How point defects in crystals that contain silicon compare: density of states near the Fermi level and defect formation energy

Here are 17 point defects in crystals that contain silicon with their density of states near the Fermi level and defect formation energy. None of these numbers were measured. They come from PBEsol calculations run in Quantum ESPRESSO.

```
crystal     crystal structure                                                                       defect  DOS within 0.4 eV of the Fermi level (states/eV per atom)  defect formation energy (eV)
TaSiAs                 P4/nmm                                            As interstitial, cell of 25 atoms                                                      0.336                          6.62
ZrCo2Si2               I4/mmm                                          Si-on-Zr antisite, cell of 25 atoms                                                      0.594                          4.37
Ti4Si7Ge                   C2                            Ge-on-Ti antisite (site 1 of 3), cell of 24 atoms                                                      0.398                          4.34
MoSiC2                 P6_3mc                                                 Si vacancy, cell of 31 atoms                                                      0.398                          4.33
MoSi2                  I4/mmm                                             C interstitial, cell of 28 atoms                                                      0.178                          4.24
BaMg4Si3               P4/mmm                                                 Ba vacancy, cell of 31 atoms                                                      0.232                          3.16
ZrTiSi2                Pmn2_1                   Si vacancy (next to 2 Si, 3 Ti and 4 Zr), cell of 31 atoms                                                      0.502                          3.05
ZrTiSi4                  F222                   Si vacancy (next to 9 Si, 3 Ti and 2 Zr), cell of 35 atoms                                                      0.448                          2.53
Y3Si2F                  P-4m2                                   Y vacancy (16-fold site), cell of 23 atoms                                                      0.558                          2.48
TaWSiC                   C2/m  W-on-Si antisite, +1.2% biaxial strain in the (001) plane, cell of 24 atoms                                                      0.439                          2.34
FePtSi4                  R-3m                                            Si interstitial, cell of 25 atoms                                                      0.321                          2.21
TaNiSi           half-Heusler                                                 Si vacancy, cell of 23 atoms                                                      0.462                          2.11
Ti3TaSi4                 Pmmm                                   Ti vacancy (site 1 of 3), cell of 31 atoms                                                      0.605                          1.89
NbReSi                  P-62m                                   Si vacancy (6-fold site), cell of 26 atoms                                                      0.398                          1.70
TiNbSi4                  Amm2                                          Nb-on-Ti antisite, cell of 30 atoms                                                      0.413                          0.60
TiTaNb2Si4               Pmm2                  Ti-on-Nb antisite (next to 6 Si and 4 Ti), cell of 32 atoms                                                      0.530                         −0.16
Pt2SiGe                  P4mm                                          Si-on-Ge antisite, cell of 32 atoms                                                      0.188                         −0.61
```

At the top for density of states near the Fermi level stands the Ti vacancy in Ti3TaSi4, with 0.605 states/eV per atom. At the bottom stands the C interstitial in MoSi2, with 0.178 states/eV per atom. Knowing the density of states near the Fermi level of a crystal in this table tells you little about its defect formation energy. Split the table in two. The 3 crystals that contain zirconium average 0.515 states/eV per atom in density of states near the Fermi level, the rest 0.390 states/eV per atom.